### A table of mean nearest-neighbour distance, lattice thermal conductivity at 300 K and formation energy for crystals of space group P3m1 that contain sulfur

The following table collects mean nearest-neighbour distance, lattice thermal conductivity at 300 K and formation energy for 6 crystals of space group P3m1 that contain sulfur. These are calculated values, obtained with PBEsol using VASP.

```
crystal   mean nearest-neighbour distance (Å)  lattice thermal conductivity at 300 K (W/(m K))  formation energy (eV/atom)
Zn2BeS3                                2.2052                                               23                     -0.8675
Zn3SeS2                                2.3373                                               18                     -0.7535
Zn2CdS3                                2.3485                                               11                     -0.7226
Zn2TeS                                 2.4017                                                9                     -0.5261
Cd3TeS2                                2.5678                                                5                     -0.4966
ZnBeHgS3                               2.2356                                                2                     -0.5963
```

The formation energy and the lattice thermal conductivity at 300 K tend to move in opposite directions: where the formation energy is higher, the lattice thermal conductivity at 300 K is mostly lower. An exception is Zn2TeS. Its formation energy (-0.5261 eV/atom) is higher than that of ZnBeHgS3 (-0.5963 eV/atom), while its lattice thermal conductivity at 300 K (9 W/(m K)) is higher than that of ZnBeHgS3 (2 W/(m K)). The formation energy ranges from -0.8675 eV/atom for Zn2BeS3 to -0.4966 eV/atom for Cd3TeS2.